### Band gaps of crystals with the zinc-blende structure

Below are 8 crystals with the zinc-blende structure. Their band gaps were calculated with G0W0@PBE. The program was ABINIT 10.8.3. The structures used here come from an earlier relaxation with r2SCAN. The mean atomic mass is not a result of the calculations. It follows from the formula.

```
crystal  mean atomic mass (u)  band gap (eV)
CuBr                    71.72          1.025
CdSe                    95.69          1.187
AlAs                    50.95          2.046
InP                     72.90          1.206
BeS                     20.54          4.582
CuCl                    49.50          1.270
CuI                     95.22          1.779
ZnS                     48.72          3.248
```

The band gap ranges from 1.025 eV for CuBr to 4.582 eV for BeS. As a rule, a higher mean atomic mass goes with a smaller band gap in this table. Not every pair follows the trend. For CuI, the mean atomic mass is 95.22 u and the band gap is 1.779 eV. For CuBr, they are 71.72 u and 1.025 eV. So CuI has the higher mean atomic mass but the larger band gap. Group the crystals by whether they contain copper. There are 3 that do, with a mean band gap of 1.358 eV. The others have a mean band gap of 2.454 eV.